The following table contains the volume per atom and formation energy of 15 crystals of space group P4/nmm. These values were obtained by calculation with PET-OMat-S, run in UPET. The mean atomic mass given in the table was not a result of the calculations but followed from the chemical formula.

```
crystal   volume per atom (Å³)  mean atomic mass (u)  formation energy (eV/atom)
SrIBr                     39.2                  98.1                      −2.016
PbIBr                     38.2                 138.0                      −0.851
SnIBr                     36.8                 108.5                      −0.676
LaMgBiSb                  29.1                 123.5                      −0.695
LiLaBi2                   28.8                 141.0                      −0.736
RbLiS                     24.1                  41.5                      −1.198
MnZnSb2                   21.6                  91.0                       0.164
LiMnSb2                   21.3                  76.3                      −0.061
SrPd2As2                  20.5                  90.1                      −0.771
ScHgC2                    16.5                  67.4                       0.310
ZrCuSiAs                  16.3                  64.4                      −0.612
Cu2Sn                     16.2                  81.9                      −0.012
ZrCuSi2                   15.5                  52.7                      −0.520
ZrCuSiP                   15.3                  53.5                      −0.730
CuAg                      14.8                  85.7                       0.062
```

The table showed a tendency for the volume per atom to be larger in crystals where the mean atomic mass was higher. This tendency did not hold for CuAg and RbLiS. Although CuAg had the higher mean atomic mass (85.7 u against 41.5 u), its volume per atom of 14.8 Å³ was smaller than the 24.1 Å³ of RbLiS.